For this report I calculated the effective electron mass and band gap of 9 crystals that contain bismuth with TPSS, using VASP, and the results are collected in the table. The crystal structures used here had already been relaxed with r2SCAN. The column with the mean atomic mass only depends on the formula, so it is not a calculated result.

| crystal | electron mass (mₑ) | mean atomic mass (u) | band gap (eV) |
|---|---|---|---|
| AlBiO3 (cubic perovskite) | 0.19 | 56.79 | 1.643 |
| BaNaTiBiO6 (F-43m) | 0.35 | 51.32 | 0.970 |
| TiPbBi2O6 (Pmm2) | 0.55 | 76.90 | 1.626 |
| ZrPbBi2O6 (Pmm2) | 0.55 | 81.24 | 1.106 |
| HfPbBi2O6 (Pmm2) | 0.56 | 89.96 | 1.047 |
| Sr2NbBiO6 (I4/m) | 0.59 | 57.31 | 2.232 |
| Ba2NbBiO6 (I4/m) | 0.60 | 67.25 | 2.309 |
| Ca2NbBiO6 (I4/m) | 0.64 | 47.80 | 2.109 |
| La3Al4BiO12 (Im-3m) | 1.08 | 46.28 | 3.932 |

At the top of the range for band gap is La3Al4BiO12 with 3.932 eV, and at the bottom is BaNaTiBiO6 with 0.970 eV. When I compared the band gap with the effective electron mass, a larger band gap was most of the time linked to a larger effective electron mass.

I noticed at least one case that does not fit. With 1.643 eV, the band gap of AlBiO3 is larger than the 1.047 eV of HfPbBi2O6, but the effective electron mass of AlBiO3 is smaller, at 0.19 mₑ against 0.56 mₑ. The band gap is almost equal for AlBiO3 (1.643 eV) and TiPbBi2O6 (1.626 eV). Their effective electron mass, however, differs clearly: 0.19 mₑ for AlBiO3 and 0.55 mₑ for TiPbBi2O6. The band gap increases steadily through the series Ca2NbBiO6 2.109 eV, Sr2NbBiO6 2.232 eV, Ba2NbBiO6 2.309 eV, in which one element is swapped for the next heavier one in the same group. The mean band gap is 1.260 eV among the 3 crystals that contain lead and 2.199 eV among those that do not.